I ran LDA calculations in Quantum ESPRESSO for 13 crystals of space group Pm that contain tin, and the table gives the band gaps that came out of them. All structures come from an earlier relaxation with r2SCAN. The mean atomic mass is given by the formula and does not depend on the calculations.

```json
[
  {"crystal": "SiSn5N8", "mean atomic mass (u)": 52.41, "band gap (eV)": 0.54},
  {"crystal": "Si3Sn3P8", "mean atomic mass (u)": 49.16, "band gap (eV)": 0.00},
  {"crystal": "SiGe2Sn3N8", "mean atomic mass (u)": 45.82, "band gap (eV)": 1.03},
  {"crystal": "Si3Sn3N8", "mean atomic mass (u)": 39.46, "band gap (eV)": 1.51},
  {"crystal": "Si3GeSnC3", "mean atomic mass (u)": 38.95, "band gap (eV)": 0.00},
  {"crystal": "ZnAl2SnN4", "mean atomic mass (u)": 36.76, "band gap (eV)": 0.86},
  {"crystal": "Ge2SnN4", "mean atomic mass (u)": 45.71, "band gap (eV)": 1.13},
  {"crystal": "Si2GeSnO8", "mean atomic mass (u)": 31.29, "band gap (eV)": 2.36},
  {"crystal": "SiGe2SnO8", "mean atomic mass (u)": 35.00, "band gap (eV)": 1.79},
  {"crystal": "Si3SnPbC3", "mean atomic mass (u)": 55.77, "band gap (eV)": 0.00},
  {"crystal": "Si11Sn5", "mean atomic mass (u)": 56.41, "band gap (eV)": 0.00},
  {"crystal": "Si5SnN8", "mean atomic mass (u)": 26.51, "band gap (eV)": 3.01},
  {"crystal": "Si6GeSn2PbC6", "mean atomic mass (u)": 47.36, "band gap (eV)": 0.00}
]
```

Si3Sn3N8 and Si3GeSnC3 have nearly the same mean atomic mass, 39.46 u and 38.95 u, but clearly different band gaps: 1.51 eV and 0.00 eV. On the whole, the band gap is smaller where the mean atomic mass is higher, though not in every case. Compare SiSn5N8 with Si3GeSnC3. Although SiSn5N8 has the higher mean atomic mass, 52.41 u against 38.95 u, its band gap of 0.54 eV is larger than that of Si3GeSnC3, 0.00 eV. Of the crystals in the table, 3 contain carbon. Their mean band gap is 0.00 eV, while the others average 1.22 eV.